Values of Debye temperature and mean nearest-neighbour distance for 14 crystals that contain germanium follow. They were calculated with PW91 in VASP.

```
crystal     structure  elastic Debye temperature (K)  mean nearest-neighbour distance (Å)
Si6GeSn           R3m                          460.5                                2.424
SiGe5           P-3m1                          360.3                                2.465
SiGe         wurtzite                          440.8                                2.426
SiGeO4           Cmmm                          887.2                                1.825
GeTe              R3m                          217.1                                2.859
GeSnO4           Cmmm                          592.8                                1.957
TiNiGe   half-Heusler                          471.7                                2.455
Ni3Ge      Cu3Au type                          447.4                                2.533
SiGe        NiAs type                          302.8                                2.651
GeS         rock salt                          404.7                                2.720
GeSe              R3m                          248.4                                2.680
GeSe        rock salt                          328.8                                2.835
ZrPtGe   half-Heusler                          298.3                                2.691
HfPtGe   half-Heusler                          269.9                                2.678
```

The mean nearest-neighbour distance is largest for GeTe (2.859 Å) and smallest for SiGeO4 (1.825 Å). As the Debye temperature rises, the mean nearest-neighbour distance mostly falls. GeS is an exception: its Debye temperature is higher than that of SiGe (NiAs type) (404.7 K against 302.8 K), yet its mean nearest-neighbour distance is larger (2.720 Å against 2.651 Å).